**Crystals that contain magnesium compared by mean nearest-neighbour distance and band gap**

Here are 13 crystals that contain magnesium, each with its mean nearest-neighbour distance and band gap. None of these numbers is measured. They come from PBEsol calculations that I ran in VASP.

| crystal | structure | mean nearest-neighbour distance (Å) | band gap (eV) |
|---|---|---|---|
| MgSiS3 | Cc | 2.1598 | 2.648 |
| CaMg5W2O12 | P-1 | 1.9570 | 2.747 |
| Mg3CdS4 | P-6m2 | 2.4922 | 1.813 |
| MgNb2 | P6_3/mmc | 2.7408 | 0.000 |
| MgZn4In3Pt4 | Pmm2 | 2.6784 | 0.000 |
| MgTiAl2O6 | P4/mmm | 1.9371 | 0.457 |
| MgAl2 | cubic Laves | 2.8528 | 0.000 |
| Mg4ZnSe2S3 | Imm2 | 2.4282 | 2.378 |
| La2MgPb | P6_3/mmc | 3.0108 | 0.000 |
| YbMg2 | P6_3/mmc | 3.2115 | 0.000 |
| Y2MgNiAu | Cmmm | 2.7989 | 0.000 |
| MgZnHg2Se4 | C2 | 2.5490 | 0.256 |
| MgCdGe2O4 | R3m | 2.0340 | 0.346 |

Crystals with a larger mean nearest-neighbour distance mostly turn out to have a smaller band gap. The rule does not hold for MgSiS3 compared with MgTiAl2O6. Its mean nearest-neighbour distance is larger (2.1598 Å versus 1.9371 Å), but its band gap is larger (2.648 eV versus 0.457 eV). Likewise, Mg3CdS4 has a larger mean nearest-neighbour distance than MgCdGe2O4 (2.4922 Å and 2.0340 Å), while the band gap of Mg3CdS4, 1.813 eV, is larger than the 0.346 eV of MgCdGe2O4. For CaMg5W2O12 and MgTiAl2O6, the mean nearest-neighbour distances of 1.9570 Å and 1.9371 Å are practically the same, while the band gaps of 2.747 eV and 0.457 eV differ clearly. The mean nearest-neighbour distances range from 1.9371 Å for MgTiAl2O6 up to 3.2115 Å for YbMg2. These calculations do not show which of the crystals can be made in practice. Some of them exist only on paper.